Below are the density of states near the Fermi level, density and formation energy of 11 crystals that contain carbon, all calculated with r2SCAN using the unnamed plane-wave code.

| crystal | structure | DOS within 0.2 eV of the Fermi level (states/eV per atom) | density (g/cm³) | formation energy (eV/atom) |
|---|---|---|---|---|
| WC | wurtzite | 0.233 | 12.974 | 0.4096 |
| TaMoC2 | P-6m2 | 0.491 | 11.473 | -0.2608 |
| TiMoSiC | P6_3mc | 0.326 | 6.008 | -0.5909 |
| NbW2CN2 | Cm | 0.303 | 13.245 | -0.6258 |
| NbC | rock salt | 0.353 | 7.742 | -0.6929 |
| TaNb3C4 | Pm-3m | 0.348 | 9.399 | -0.7099 |
| HfTa2C3 | Immm | 0.261 | 13.876 | -0.9011 |
| TiAlCN | R3m | 0.031 | 4.439 | -1.0042 |
| HfTi3C4 | P4/mmm | 0.137 | 7.118 | -1.0227 |
| Ta2NbCN2 | Amm2 | 0.217 | 11.779 | -1.0474 |
| HfNb3CN3 | Amm2 | 0.281 | 9.501 | -1.2457 |

Across the table, the density and the formation energy vary without a clear pattern between them.